## Computed orbital moment of the most magnetic element and density across crystals that contain iron

Calculations with LDA in the unnamed code gave the orbital moment of the most magnetic element and density of 8 crystals that contain iron, which are listed here. Unlike the other columns, the mean atomic mass follows directly from the formula. LDA usually gives volumes slightly smaller than measured, and therefore densities slightly too high.

```
crystal,mean atomic mass (u),orbital moment of the most magnetic element (μB),density (g/cm³)
ZnFeCo2 (Heusler),60,0.0494,9.338
FeCu3Se2S2 (Cmm2),59,0.0556,5.349
FeCo2Si (Heusler),50,0.0658,8.123
FeCu3Se2S2 (P-42m),59,0.0344,5.353
FeCu3S4 (P-43m),47,0.0021,4.491
FeCu3Se4 (P-43m),70,0.0654,6.120
ZnFe2Co4Si (P4/mmm),55,0.0511,8.731
ZnFe2Co4Si (P4/nmm),55,0.0526,8.729
```

Within this set, the mean atomic mass does not follow the orbital moment of the most magnetic element in any clear way. FeCo2Si and FeCu3Se4 have nearly the same orbital moment of the most magnetic element (0.0658 μB and 0.0654 μB), but their mean atomic mass differs clearly: 50 u against 70 u.